Here are calculated substitution energy, change in volume per atom and distance to the site's neighbours for 8 boron-doped crystals. The calculations were done with PBE in the unnamed code.

| crystal | crystal structure | defect | substitution energy (eV) | change in volume (%) | mean distance to neighbours (Å) |
|---|---|---|---|---|---|
| Ge2BiSb3Te8 | P1 | B-doped, cell of 28 atoms | 1.75 | 2.5 | 3.07 |
| Mg2SiSnO6 | R3 | B-doped, cell of 40 atoms | 3.85 | 1.4 | 2.22 |
| Ti8C5 | R-3m | B-doped, cell of 26 atoms | 1.20 | 1.3 | 2.22 |
| Zr4HfC2N3 | Cm | B-doped, cell of 30 atoms | 0.90 | 0.7 | 2.33 |
| HfTa2Nb2C5 | R3m | B-doped, cell of 30 atoms | 0.03 | 0.5 | 2.28 |
| Zr2Ta5C7 | R-3m | B-doped, cell of 42 atoms | 0.00 | 0.4 | 2.27 |
| Si7Ge6Sn | R3m | B-doped, cell of 42 atoms | 0.88 | −2.1 | 2.16 |
| Ge | diamond | B-doped, cell of 54 atoms | 1.04 | −2.4 | 2.18 |

Substitution energy ranges from 0.00 eV for B-doped Zr2Ta5C7 up to 3.85 eV for B-doped Mg2SiSnO6. As a rule, the higher the substitution energy, the larger the change in volume per atom, although the trend is not strict. One case against the trend: for B-doped Ge the substitution energy is 1.04 eV and the change in volume per atom is −2.4 %, for B-doped HfTa2Nb2C5 the substitution energy is 0.03 eV and the change in volume per atom is 0.5 %. The higher substitution energy here comes with the smaller change in volume per atom. The defects are neutral, and their energies are for atoms exchanged with the pure elements.